# Lattice parameter a, minimum direct gap and density of crystals with the spinel structure

The table holds 7 crystals with the spinel structure. It lists their lattice parameter a, minimum direct gap and density. SIESTA 5.4.2 was used to compute these with WC. The mean atomic mass does not come from the calculations. The formula fixes it.

```
crystal  a (Å)  minimum direct gap (eV)  density (g/cm³)  mean atomic mass (u)
Mg2SiO4   8.11                     4.72             3.51                 20.10
Mg2ZrO4   8.67                     4.69             4.16                 29.12
Mg2SnO4   8.65                     1.82             4.75                 33.05
MgSc2S4  10.62                     1.44             2.69                 34.64
ZnIn2O4   8.97                     1.22             6.60                 51.29
MgIn2S4  10.84                     1.70             3.99                 54.60
In2CdO4   9.26                     0.94             6.80                 58.01
```

The largest lattice parameter a belongs to MgIn2S4, with 10.84 Å. The smallest belongs to Mg2SiO4, with 8.11 Å. Crystals with a higher mean atomic mass mostly have a larger lattice parameter a as well. This is a tendency, not a strict rule. Mg2SnO4 and Mg2ZrO4 go against this tendency. Mg2SnO4 has the higher mean atomic mass, 33.05 u against 29.12 u. Yet its lattice parameter a is smaller, 8.65 Å against 8.67 Å.